Films with (10-10) faces that contain bismuth and their computed work function and mean nearest-neighbour distance

These are my PBEsol results from VASP 6.6.1 for 11 films with (10-10) faces that contain bismuth, listing the work function and mean nearest-neighbour distance of each.

```
crystal           crystal structure                    film  work function (eV)  mean nearest-neighbour distance (Å)
SrInBi(10-10)                     –  9 Å, Bi at the surface                4.06                               3.1193
InBi(10-10)               NiAs type                   3.6 Å                4.45                               3.0237
PdBi(10-10)               NiAs type                  11.1 Å                4.26                               2.7885
PtBi(10-10)               NiAs type                  15.1 Å                4.15                               2.7835
MnBi(10-10)               NiAs type                  11.0 Å                4.31                               2.7686
CuAuSnBi(10-10)                   –  7 Å, Bi at the surface                4.44                               2.6374
NiBi(10-10)               NiAs type                  14.2 Å                4.21                               2.6100
CuBi(10-10)               NiAs type                   7.5 Å                3.93                               2.6085
In3Ni5Bi2(10-10)                  –  8 Å, Bi at the surface                4.33                               2.5864
Cu2SnBi(10-10)                    –  7 Å, Bi at the surface                4.45                               2.5463
Ni3BiAs2(10-10)                   –  9 Å, Bi at the surface                4.13                               2.3930
```

The mean nearest-neighbour distance tells you little about the work function in this table. I don't see a consistent pattern.